I calculated the formation energies of 17 crystals that contain hafnium with PBEsol in Quantum ESPRESSO 7.5, and the table below lists the results. I took the mean atomic mass from the formula, not from the calculations.

```json
[
  {"crystal": "HfV3O8 (Pm)", "mean atomic mass (u)": 38.3, "formation energy (eV/atom)": -2.6271},
  {"crystal": "ZrHfPb2O6 (P4/mmm)", "mean atomic mass (u)": 78.0, "formation energy (eV/atom)": -2.5535},
  {"crystal": "ZrHfTi2O8 (Cm)", "mean atomic mass (u)": 41.1, "formation energy (eV/atom)": -3.3073},
  {"crystal": "HfPt4Si3 (Pm)", "mean atomic mass (u)": 130.4, "formation energy (eV/atom)": -0.7579},
  {"crystal": "Hf4Al3 (P6/mmm)", "mean atomic mass (u)": 113.6, "formation energy (eV/atom)": -0.4037},
  {"crystal": "Hf4C3N (Cmmm)", "mean atomic mass (u)": 95.5, "formation energy (eV/atom)": -1.3051},
  {"crystal": "HfZn2 (cubic Laves)", "mean atomic mass (u)": 103.1, "formation energy (eV/atom)": -0.2396},
  {"crystal": "Hf3MoC4 (R-3m)", "mean atomic mass (u)": 84.9, "formation energy (eV/atom)": -0.7722},
  {"crystal": "Zr6HfTiN8 (P2/m)", "mean atomic mass (u)": 55.4, "formation energy (eV/atom)": -1.9526},
  {"crystal": "ZrHf3N4 (C2/c)", "mean atomic mass (u)": 85.3, "formation energy (eV/atom)": -1.9664},
  {"crystal": "CsHfF3 (cubic perovskite)", "mean atomic mass (u)": 73.7, "formation energy (eV/atom)": -2.3878},
  {"crystal": "Hf3Ti2N5 (R-3m)", "mean atomic mass (u)": 70.1, "formation energy (eV/atom)": -1.9327},
  {"crystal": "ZrHf2BCN (Pm)", "mean atomic mass (u)": 80.8, "formation energy (eV/atom)": -1.2108},
  {"crystal": "Hf3TiSe8 (Cmmm)", "mean atomic mass (u)": 101.3, "formation energy (eV/atom)": -0.9083},
  {"crystal": "Zr2HfTiO8 (Pm)", "mean atomic mass (u)": 44.7, "formation energy (eV/atom)": -3.2941},
  {"crystal": "Hf4NbN5 (R-3m)", "mean atomic mass (u)": 87.7, "formation energy (eV/atom)": -1.8121},
  {"crystal": "Zr2Hf3TiC3N3 (P31m)", "mean atomic mass (u)": 70.3, "formation energy (eV/atom)": -1.3003}
]
```

- Crystals with a higher formation energy mostly have a higher mean atomic mass as well, though not in every case.
- Zr2Hf3TiC3N3 and ZrHf3N4 do not fit the trend: formation energy −1.3003 eV/atom against −1.9664 eV/atom, yet mean atomic mass 70.3 u against 85.3 u, so the mean atomic mass of Zr2Hf3TiC3N3 is lower.
- Mean formation energy: −2.9455 eV/atom over the 4 crystals that contain oxygen, −1.3038 eV/atom over all others.